Crystals that contain tungsten: transverse speed of sound, formation energy, mean nearest-neighbour distance and density

For each of 12 crystals that contain tungsten, the table gives transverse speed of sound, formation energy, mean nearest-neighbour distance and density. The values come from calculations with PET-OMat-S, carried out in UPET 0.3.1.

| crystal | structure | transverse speed of sound (km/s) | formation energy (eV/atom) | mean nearest-neighbour distance (Å) | density (g/cm³) |
|---|---|---|---|---|---|
| ZrW2N3 | P-3m1 | 2.52 | −0.497 | 2.182 | 12.8 |
| Ta2WMo2 | Fmmm | 2.33 | −0.075 | 2.742 | 14.6 |
| NbW4 | I4/mmm | 2.60 | −0.036 | 2.763 | 16.6 |
| TiWMoC2 | R3m | 3.45 | −0.282 | 2.116 | 9.9 |
| NbWSi2Ge2 | Cmmm | 3.78 | −0.218 | 2.698 | 8.8 |
| Pt3W4 | I4mm | 1.79 | −0.095 | 2.747 | 19.8 |
| RhW | Pmma | 2.90 | −0.176 | 2.720 | 15.9 |
| TiVW2N2 | C222_1 | 2.58 | −0.599 | 2.038 | 11.5 |
| Ti2AlW2C3 | P3m1 | 3.88 | −0.434 | 2.218 | 9.1 |
| Ta3Nb4W2Mo | Amm2 | 1.88 | −0.042 | 2.785 | 13.1 |
| TiTaAlW | P4mm | 2.71 | −0.229 | 2.768 | 11.0 |
| W2P3N | Cm | 3.10 | −0.173 | 2.046 | 8.9 |

Crystals with a higher transverse speed of sound tend to have a lower density. An exception is NbW4: its transverse speed of sound is higher than that of Ta3Nb4W2Mo (2.60 km/s against 1.88 km/s), but its density is higher (16.6 g/cm³ against 13.1 g/cm³).

Splitting the table into the 3 crystals that contain tantalum and the rest gives a mean transverse speed of sound of 2.31 km/s for the first group and 2.96 km/s for the second. Although NbW4 and TiVW2N2 are close in transverse speed of sound, at 2.60 km/s and 2.58 km/s, they differ clearly in density, at 16.6 g/cm³ and 11.5 g/cm³. Across the table, the transverse speed of sound ranges from 1.79 km/s for Pt3W4 to 3.88 km/s for Ti2AlW2C3.